Each row is one of 14 point defects in crystals that contain oxygen. The columns give outward shift of the neighbours and density of states near the Fermi level. Every value was calculated with r2SCAN, using the unnamed code.

\begin{tabular}{lrrrr}
\hline
crystal & crystal structure & defect & mean outward shift of neighbours (Å) & DOS within 0.4 eV of the Fermi level (states/eV per atom) \\
\hline
Ba3FeBi2O9 & P-3m1 & O vacancy (next to 2 Bi), cell of 29 atoms & -0.164 & 0.106 \\
Ti2NbWO8 & Pm & Ti vacancy (site 1 of 2), cell of 23 atoms & 0.153 & 0.143 \\
CoPdO2 & R-3m & Co-on-Pd antisite, cell of 28 atoms & -0.065 & 0.182 \\
CaNi3O4 & Pm-3n & Ni vacancy, cell of 31 atoms & 0.150 & 0.183 \\
Sr3NbAl2O9 & P-3m1 & Nb-on-Al antisite, cell of 45 atoms & 0.045 & 0.241 \\
BaNb2PbO6 & P4/mmm & Pb vacancy, cell of 39 atoms & 0.053 & 0.248 \\
Re3MoO12 & P4/mmm & O vacancy (site 1 of 4), cell of 31 atoms & 0.186 & 0.274 \\
NbV3O8 & Cmmm & O vacancy (site 2 of 3), cell of 23 atoms & 0.247 & 0.295 \\
Ba2MoO4 & I4/mmm & Mo vacancy, cell of 34 atoms & 0.236 & 0.303 \\
LaCu7O12 & Im-3 & La-on-Cu antisite (4-fold site), cell of 40 atoms & 0.386 & 0.366 \\
IrO2 & P4\_2/mnm & O vacancy, cell of 23 atoms & -0.136 & 0.465 \\
BaIr2O6 & P-31m & O vacancy, cell of 26 atoms & -0.039 & 0.508 \\
IrBiO4 & C2/c & O vacancy (2-fold site), cell of 35 atoms & 0.142 & 0.515 \\
Sc6In2O & Fm-3m & O vacancy, cell of 35 atoms & 0.015 & 1.053 \\
\hline
\end{tabular}

In this set, the density of states near the Fermi level does not follow the outward shift of the neighbours in any clear way. The largest outward shift of the neighbours belongs to the La-on-Cu antisite in LaCu7O12, at 0.386 Å. The smallest belongs to the O vacancy in Ba3FeBi2O9, at −0.164 Å.